**Poisson's ratio and lattice parameter a across crystals of space group P3m1 that contain carbon**

The following table collects calculated values of the Poisson's ratio and lattice parameter a for 10 crystals of space group P3m1 that contain carbon. Each value was obtained with r2SCAN, as implemented in the unnamed code.

```
crystal     Poisson's ratio  a (Å)
HfTi3Al2C2           0.1762  3.114
Hf2NbC2N             0.2146  3.229
Zr2TaC2N             0.2242  3.251
Zr2NbCN2             0.2347  3.231
Zr2MoC2N             0.2382  3.242
ZrWC                 0.3024  3.136
TiSiC2               0.3042  3.188
MoSiC2               0.3252  3.115
HfSiC2               0.3521  3.317
TiCrSiC3             0.3904  3.166
```

The lattice parameter a ranges from 3.114 Å for HfTi3Al2C2 to 3.317 Å for HfSiC2. In this table, the Poisson's ratio and the lattice parameter a show no clear relation. The mean lattice parameter a is 3.238 Å for the 4 crystals that contain nitrogen. It is 3.173 Å for all other crystals in the table.